The entries of the following table give the outward shift of the neighbours, maximum shift of a host atom, defect formation energy and gap between filled and empty levels of 11 point defects in crystals that contain selenium, as computed with r2SCAN+D3(BJ) in VASP.

```
crystal      crystal structure                                                       defect  mean outward shift of neighbours (Å)  max. shift of a host atom (Å)  defect formation energy (eV)  gap between filled and empty levels (eV)
Mo2Se3S                   P3m1           Se-on-Mo antisite (next to 6 Se), cell of 24 atoms                                 0.093                          0.220                          5.71                                     0.020
W2Se3S                  Pmn2_1                   Se vacancy (site 2 of 3), cell of 23 atoms                                -0.080                          0.132                          3.12                                     0.716
ZrTiSe2S2                 P3m1            S-on-Se antisite (next to 3 Ti), cell of 24 atoms                                -0.035                          0.035                         -0.29                                     0.344
W4Se3S5                     Cm                   Se vacancy (site 2 of 3), cell of 23 atoms                                -0.069                          0.086                          3.14                                     0.567
Ga2SeS                     R3m                                  S vacancy, cell of 27 atoms                                -0.215                          0.245                          3.60                                     0.928
W2Mo2Se3S5                P3m1                    S vacancy (site 5 of 5), cell of 35 atoms                                -0.030                          0.044                          3.68                                     0.536
W2SeS3                   P-3m1           W vacancy (next to 3 S and 3 Se), cell of 35 atoms                                -0.008                          0.124                          5.51                                     0.000
WSeS                     P-6m2                    S vacancy (site 1 of 2), cell of 47 atoms                                -0.050                          0.055                          3.74                                     0.437
Bi2Sb2Te5Se                 Pm  Te-on-Sb antisite (next to 1 Se and 5 Te), cell of 30 atoms                                 0.029                          0.169                          1.17                                     0.000
HfSnSe3S                  P3m1                   Se vacancy (site 2 of 3), cell of 23 atoms                                 0.015                          0.606                          1.73                                     0.640
Sb4Se3S3                    Pm          Sb vacancy (next to 3 S and 3 Se), cell of 39 atoms                                -0.247                          1.952                          2.68                                     0.000
```

The maximum shift of a host atom ranges from 0.035 Å for the S-on-Se antisite in ZrTiSe2S2 to 1.952 Å for the Sb vacancy in Sb4Se3S3. No clear relation between the maximum shift of a host atom and the outward shift of the neighbours is apparent in this table. Defect energies are stated for neutral defects, with atoms exchanged with the pure elements.